Minimum direct gap and mean nearest-neighbour distance of crystals of space group Cm

I ran PBE calculations in VASP 6.6.1 for 12 crystals of space group Cm, and the table gives the resulting minimum direct gap and mean nearest-neighbour distance. The mean atomic mass did not need a calculation and simply followed from the chemical formula.

| crystal | minimum direct gap (eV) | mean nearest-neighbour distance (Å) | mean atomic mass (u) |
|---|---|---|---|
| Sc4GaB2N7 | 1.09 | 1.818 | 26 |
| ZrHf2SiO8 | 3.72 | 1.895 | 50 |
| InAlN2 | 1.11 | 1.974 | 42 |
| Zr2HfTiO8 | 3.01 | 2.020 | 45 |
| Zr3Hf3N4O6 | 3.00 | 2.087 | 60 |
| CdSnO3 | 0.36 | 2.119 | 56 |
| In4B3P7 | 0.16 | 2.177 | 51 |
| YSc2In3N6 | 1.50 | 2.302 | 51 |
| Al3GaAs3P | 1.39 | 2.435 | 51 |
| Rb4Si2GeCS2 | 1.12 | 2.561 | 55 |
| Na3Ag3Au2Se4 | 0.70 | 2.623 | 92 |
| ScSb3Te3Se3 | 0.89 | 2.746 | 103 |

Crystals with a larger mean nearest-neighbour distance mostly had a higher mean atomic mass as well. Al3GaAs3P and Zr3Hf3N4O6 did not fit this. The mean nearest-neighbour distance of Al3GaAs3P was larger (2.435 Å against 2.087 Å), but its mean atomic mass was lower, 51 u against 60 u. The mean nearest-neighbour distance ranged from 1.818 Å for Sc4GaB2N7 up to 2.746 Å for ScSb3Te3Se3.